Calculated values of mean nearest-neighbour distance, density and formation energy are given below for 9 crystals that contain rhenium. All calculations were performed with LDA in SIESTA 5.4.2.

| crystal | structure | mean nearest-neighbour distance (Å) | density (g/cm³) | formation energy (eV/atom) |
|---|---|---|---|---|
| NbReMo2S8 | P-6m2 | 2.40 | 5.9 | -1.14 |
| ReWSn2S8 | P3m1 | 2.49 | 6.3 | -0.46 |
| ReMo3Se3S5 | Pm | 2.42 | 6.8 | -0.83 |
| ReMo3TeSe2S5 | Pm | 2.43 | 6.9 | -0.76 |
| ReMo3Te2SeS5 | Pm | 2.45 | 7.1 | -0.70 |
| ReWSeS3 | P3m1 | 2.41 | 8.7 | -0.73 |
| ReWMo2Te8 | Pmm2 | 2.70 | 9.1 | -0.08 |
| NiReP | Pnma | 2.23 | 13.1 | -0.35 |
| Mn3Pt2Re3 | P-6m2 | 2.53 | 17.8 | -0.18 |

The density is highest for Mn3Pt2Re3 and lowest for NbReMo2S8, with values of 17.8 g/cm³ and 5.9 g/cm³ respectively. Crystals with a higher density mostly have a higher formation energy as well.

An exception is seen for ReMo3TeSe2S5 and ReWSn2S8: ReMo3TeSe2S5 has the higher density of the two (6.9 g/cm³ against 6.3 g/cm³), yet its formation energy is lower (-0.76 eV/atom against -0.46 eV/atom). The 6 crystals that contain sulfur have a mean density of 7.0 g/cm³, against 13.3 g/cm³ for the remaining crystals.

With LDA, volumes are usually obtained slightly too small, and densities correspondingly slightly too high.